Calculated shear modulus, Debye temperature, elastic constant C11 and formation energy for crystals of space group P-31m

The shear modulus, Debye temperature, elastic constant C11 and formation energy below were calculated for 12 crystals of space group P-31m with MACE-MPA-0, using MACE.

```
crystal      shear modulus (GPa)  elastic Debye temperature (K)  C11 (GPa)  formation energy (eV/atom)
Co7Ni2                     108.8                            521        382                      0.0071
Zr10AlSnPb6                 60.4                            298        204                     -0.3475
W2N                         87.8                            329        378                     -0.1367
Ni2Rh7                     124.7                            461        456                      0.0346
LiInPb2O6                   52.3                            362        216                     -1.2574
Mn2N                        81.6                            524        209                     -0.3661
LiGaPb2O6                   54.5                            379        229                     -1.2579
CaRu2O6                     29.9                            354        165                     -1.5675
HgAs2O6                     39.1                            350        272                     -1.1841
AuPdSn2                     21.3                            174        102                     -0.3536
LiAlPb2O6                   61.1                            413        244                     -1.5047
Ni2Ir7                     173.8                            413        635                      0.0280
```

Formation energy and shear modulus mostly rise together: a higher formation energy usually means a higher shear modulus. AuPdSn2 goes against this: its formation energy is higher than that of LiAlPb2O6 (-0.3536 eV/atom against -1.5047 eV/atom), yet its shear modulus is lower (21.3 GPa against 61.1 GPa). Down the group, the formation energy rises step by step: LiAlPb2O6 -1.5047 eV/atom, LiGaPb2O6 -1.2579 eV/atom, LiInPb2O6 -1.2574 eV/atom.